For 13 crystals of three elements we computed the Poisson's ratio, volume per atom and transverse speed of sound at the HISS level in the unnamed code. The results are given in the following table. The mean atomic mass is not a calculated result. It follows directly from the formula.

\begin{tabular}{lrrrr}
\hline
crystal & mean atomic mass (u) & Poisson's ratio & volume per atom (Å³) & transverse speed of sound (km/s) \\
\hline
B4AsP3 (Cm) & 26 & 0.1229 & 11.93 & 6.93 \\
CaGeO3 (cubic perovskite) & 32 & 0.2359 & 10.21 & 5.25 \\
Mg2Sc6N (Fm-3m) & 37 & 0.1997 & 21.20 & 4.15 \\
Mg2Sc6O (Fm-3m) & 37 & 0.2171 & 21.02 & 3.97 \\
MgZnS2 (P3m1) & 38 & 0.3289 & 21.04 & 2.99 \\
VSnO4 (Cmmm) & 39 & 0.2857 & 10.63 & 4.68 \\
LiGaSe2 (I-42d) & 59 & 0.2867 & 23.04 & 2.23 \\
TiNiGe (half-Heusler) & 60 & 0.2598 & 14.46 & 3.82 \\
HfSnO4 (Cmmm) & 60 & 0.2938 & 12.15 & 3.70 \\
TiAlAg2 (P4/mmm) & 73 & 0.3465 & 16.91 & 2.16 \\
Be4CdTe5 (I-4m2) & 79 & 0.2471 & 24.47 & 2.58 \\
Cd2SeO (P-4m2) & 80 & 0.3853 & 21.06 & 1.73 \\
CsBaBr3 (Pnma) & 102 & 0.3102 & 41.84 & 1.24 \\
\hline
\end{tabular}

There is a tendency for a higher transverse speed of sound to come with a lower mean atomic mass, with some exceptions. One exception is VSnO4 compared with Mg2Sc6O: VSnO4 has the higher transverse speed of sound of the two (4.68 km/s against 3.97 km/s), yet its mean atomic mass is higher (39 u against 37 u).

TiNiGe is another exception: its transverse speed of sound is higher than that of MgZnS2 (3.82 km/s against 2.99 km/s), yet its mean atomic mass is higher (60 u against 38 u). The highest transverse speed of sound in the table belongs to B4AsP3 (6.93 km/s), and the lowest to CsBaBr3 (1.24 km/s).